### Crystals that contain silicon: volume per atom and formation energy

Each row of the table is one of 16 crystals that contain silicon, and the columns give the volume per atom and formation energy. All values come from calculations with PBE, run in VASP 6.6.1.

```
crystal    structure  volume per atom (Å³)  formation energy (eV/atom)
SmDyCrSi2       C2/m                  20.7                       −0.55
Si5Ge2          Imma                  21.3                        0.01
ErCrSi3     P6_3/mmc                  16.3                       −0.43
WSiGe           Amm2                  14.6                       −0.10
Tm2Ni3Si5       Ibam                  14.8                       −0.78
Nb5Si3        I4/mcm                  16.2                       −0.69
PdRuSi4       P4/mmm                  15.7                       −0.27
Mo2SiN        P4/mmm                  13.1                        0.51
HgSiO3           R32                  11.0                       −1.36
HoFe2SiC        Cmcm                  13.1                       −0.54
Nb4Si3C        Pm-3m                  15.6                       −0.05
Si3SnO8         Fmm2                  20.3                       −2.39
Ti3Cr9Si4         Pm                  12.3                       −0.37
Tb3Co2Si3       Cmcm                  18.4                       −0.73
HfMn6SiP3      P-6m2                  12.4                       −0.63
Zr5SiN8          I-4                  13.6                       −1.29
```

Of all crystals in the table, Mo2SiN has the highest formation energy (0.51 eV/atom) and Si3SnO8 the lowest (−2.39 eV/atom). Comparing the volume per atom with the formation energy across the table, no clear pattern appears. SmDyCrSi2 and Si3SnO8 are a useful pair to compare. Their volume per atom is nearly equal, 20.7 Å³ and 20.3 Å³, while the formation energy differs clearly, −0.55 eV/atom and −2.39 eV/atom. It is common for PBE to give slightly larger volumes than measurements do, and correspondingly slightly lower densities.